## Computed density and Poisson's ratio of selected crystals of space group P6/mmm

For 7 crystals of space group P6/mmm, density and Poisson's ratio were computed at the PBEsol level using the unnamed plane-wave code and are summarized in the table.

| crystal | density (g/cm³) | Poisson's ratio |
|---|---|---|
| Sc | 3.2 | 0.281 |
| KAs4IO6 | 4.2 | 0.314 |
| WO3 | 6.4 | 0.239 |
| GaRh3Ge2 | 8.9 | 0.295 |
| LaRu3B2 | 9.7 | 0.303 |
| ThCu2 | 10.7 | 0.344 |
| ThAg2 | 11.3 | 0.317 |

The density of ThAg2, 11.3 g/cm³, is the maximum of the set. The minimum, 3.2 g/cm³, belongs to Sc. Crystals with a higher density tend to have a higher Poisson's ratio. GaRh3Ge2 deviates from this trend: its density (8.9 g/cm³) exceeds that of KAs4IO6 (4.2 g/cm³), yet its Poisson's ratio (0.295) is lower than that of KAs4IO6 (0.314).